**Table of band gap, transverse speed of sound, effective hole mass and volume per atom: crystals that contain phosphorus**

The table lists 8 crystals that contain phosphorus with their band gap, transverse speed of sound, effective hole mass and volume per atom, all calculated with PBEsol in VASP.

```
crystal               band gap (eV)  transverse speed of sound (km/s)  hole mass (mₑ)  volume per atom (Å³)
B5SbAs2P2 (Imm2)               0.31                              5.15             0.3                  13.6
LiMgP (half-Heusler)           1.40                              4.72             0.4                  17.7
CaLiP (P-62m)                  1.28                              4.36             0.3                  18.9
AlGa4AsP4 (R3m)                1.21                              3.50             0.2                  20.7
Al4AsP3 (P-4m2)                1.26                              4.03             0.3                  21.1
AlGaIn3P5 (Imm2)               1.08                              2.97             0.2                  23.2
InP (wurtzite)                 0.64                              2.59             0.1                  25.4
Rb4HgP2 (R-3m)                 0.76                              1.44             1.8                  38.9
```

The transverse speed of sound ranges from 1.44 km/s for Rb4HgP2 up to 5.15 km/s for B5SbAs2P2. The volume per atom and the transverse speed of sound tend to run against each other. A larger volume per atom usually comes with a lower transverse speed of sound. This does not hold for Al4AsP3 against AlGa4AsP4. With 21.1 Å³ its volume per atom is larger than the 20.7 Å³ of AlGa4AsP4, but its transverse speed of sound is higher: 4.03 km/s compared with 3.50 km/s.